**Computed values for point defects in crystals that contain copper: density of states near the Fermi level and distance to the site's neighbours**

Here we have 8 point defects in crystals that contain copper. For each one the table gives the density of states near the Fermi level and distance to the site's neighbours. These are calculated values, from HSE06 runs in the unnamed plane-wave code.

```
crystal	crystal structure	defect	DOS within 0.4 eV of the Fermi level (states/eV per atom)	mean distance to neighbours (Å)
Al2Cu	I4/mcm	25% Sb	0.3	3.04
CuPd2Sn	P4/mmm	12.5% Pb	0.3	2.84
NiCuPdSn	Pmmm	25% Ag	0.3	2.76
AlCuPt2	P4/mmm	Ni-doped, cell of 32 atoms	0.2	2.68
AlCu	C2/m	Pd-doped, cell of 30 atoms	0.2	2.63
BaCu6As2	P4/mmm	P-doped, cell of 36 atoms	0.2	2.35
Sr2Cu3O5	Cmmm	In-doped, cell of 40 atoms	0.1	2.06
SrCuO2	P4/mmm	12.5% Al	0.1	1.83
```

In this set, Al2Cu with 25% Sb has the largest distance to the site's neighbours: 3.04 Å. SrCuO2 with 12.5% Al lies at the other end, with 1.83 Å. A rough rule holds in this set. A larger distance to the site's neighbours tends to come with a higher density of states near the Fermi level. Treat it as a tendency only. Now group the crystals. Take the 3 that contain aluminium. Their distance to the site's neighbours averages 2.78 Å. For the rest, the average is 2.37 Å.